Listed are 13 films with (001) faces with their net spin moment per atom, mean nearest-neighbour distance and surface energy, as calculated with PBEsol in the unnamed code.

```
crystal          crystal structure    film  net moment per atom (μB)  mean nearest-neighbour distance (Å)  surface energy (J/m²)
CrB(001)                      Cmcm   8.7 Å                      0.18                               1.9326                  4.325
CoRu(001)                     Cmcm   7.8 Å                      0.57                               2.3875                  3.111
Fe(001)                        bcc  12.7 Å                      2.32                               2.4038                  3.101
Co3B(001)                     Pnma   6.5 Å                      0.90                               1.9565                  3.063
Fe2Ni(001)                  I4/mmm  11.1 Å                      1.90                               2.4375                  2.979
CoRh(001)                     C2/m  15.8 Å                      1.15                               2.5090                  2.652
CrCoSi2(001)                  P2_1   9.0 Å                      0.43                               2.3048                  2.508
HfVO4(001)                    P2_1   9.9 Å                      0.17                               1.9501                  2.453
CoCu3(001)                    Cmcm   7.0 Å                      0.40                               2.3984                  2.118
LaMnSi2(001)                  Cmcm   6.0 Å                      0.61                               2.5229                  1.556
SrCoGe2O6(001)                C2/c   5.3 Å                      0.30                               1.8279                  0.937
MnSe2(001)                    Pa-3   5.8 Å                      1.01                               2.3629                  0.589
Na2LiNi3O6(001)                P-1  12.4 Å                      0.25                               1.9518                  0.541
```

Crystals with a larger mean nearest-neighbour distance mostly have a larger net spin moment per atom. The trend does not hold for CoCu3(001) and Co3B(001). With 2.3984 Å against 1.9565 Å, the mean nearest-neighbour distance of CoCu3(001) is larger, while its net spin moment per atom, 0.40 μB against 0.90 μB, is smaller. LaMnSi2(001) is a further exception: its mean nearest-neighbour distance is larger than that of Fe(001) (2.5229 Å against 2.4038 Å), yet its net spin moment per atom is smaller (0.61 μB against 2.32 μB).